Calculations with PBE, run in Quantum ESPRESSO, supplied the work function and mean nearest-neighbour distance of the 11 films with (0001) faces collected in the table below.

```
crystal       crystal structure                     film  work function (eV)  mean nearest-neighbour distance (Å)
GaP(0001)                     –  13 Å, Ga at the surface               4.392                               2.3386
Cd(0001)                    hcp                   13.2 Å               3.759                               3.0324
LiMg2(0001)            P6_3/mmc                   15.1 Å               3.838                               3.0931
NbGe2(0001)              P6_222                   11.4 Å               4.242                               2.6350
LaSc2(0001)                   –   9 Å, Sc at the surface               3.288                               3.4368
Ti(0001)                      –   9 Å, Ti at the surface               4.448                               2.7413
ScHf3(0001)            P6_3/mmc                   10.1 Å               4.198                               2.9943
Cu(0001)                      –   8 Å, Cu at the surface               4.886                               2.5234
NbSi2(0001)              P6_422                    4.4 Å               4.349                               2.5874
NiIrRu(0001)                  –  13 Å, Ru at the surface               5.266                               2.5561
WSn2(0001)               P6_222                   10.0 Å               4.200                               2.7867
```

The work function spans a range from 3.288 eV for LaSc2(0001) up to 5.266 eV for NiIrRu(0001). The work function and the mean nearest-neighbour distance tend to pull in opposite directions: where the work function is larger, the mean nearest-neighbour distance is usually smaller. Not every crystal follows suit. Although Ti(0001) exceeds NbSi2(0001) in work function, with 4.448 eV against 4.349 eV, its mean nearest-neighbour distance of 2.7413 Å is larger than that of NbSi2(0001), which is 2.5874 Å. The same kind of departure appears for NiIrRu(0001) and GaP(0001). Here NiIrRu(0001) is the crystal with the larger work function, at 5.266 eV rather than 4.392 eV, but its mean nearest-neighbour distance, 2.5561 Å, is larger than the 2.3386 Å of GaP(0001).